The Fermi velocity and maximum atomic spin moment in the following table were computed in Quantum ESPRESSO with AM05, for 12 crystals that contain iron. These values were computed on structures that had already been relaxed with PBEsol. Unlike the other columns, the mean atomic mass was not calculated but taken from the formula.

| crystal | structure | mean Fermi velocity (×10⁵ m/s) | mean atomic mass (u) | max. spin moment of an atom (μB) |
|---|---|---|---|---|
| FePd3 | Cu3Au type | 2.7 | 94 | 3.26 |
| FePt3 | Cu3Au type | 3.0 | 160 | 3.19 |
| FeNiPd2 | P2/m | 3.0 | 82 | 3.07 |
| FePt | P4/mmm | 5.1 | 125 | 2.92 |
| FeCo2Ni | P2/m | 3.1 | 58 | 2.55 |
| FeCo | R-3m | 2.9 | 57 | 2.41 |
| Fe2RuPb | Heusler | 2.9 | 105 | 2.38 |
| GaFe2Ru | Heusler | 2.4 | 71 | 2.26 |
| FePtB2 | Amm2 | 3.1 | 68 | 1.13 |
| FeNiB2 | Amm2 | 2.9 | 34 | 0.89 |
| FeCoB2 | Amm2 | 2.0 | 34 | 0.81 |
| VFeC | P3m1 | 2.2 | 40 | 0.68 |

Looking down the columns, the crystals with the higher mean atomic mass usually also have the larger maximum atomic spin moment. Compare FePt and FePd3: the mean atomic mass is higher for FePt (125 u, against 94 u), but the maximum atomic spin moment is smaller (2.92 μB, against 3.26 μB).

The same happens with Fe2RuPb and FeNiPd2. Although Fe2RuPb has a higher mean atomic mass than FeNiPd2 (105 u versus 82 u), it has a maximum atomic spin moment of 2.38 μB, which is smaller than the 3.07 μB found for FeNiPd2. On average, the maximum atomic spin moment is 0.94 μB for the 3 crystals that contain boron and 2.52 μB for the remaining ones. The smallest maximum atomic spin moment belongs to VFeC, at 0.68 μB. The largest belongs to FePd3, at 3.26 μB.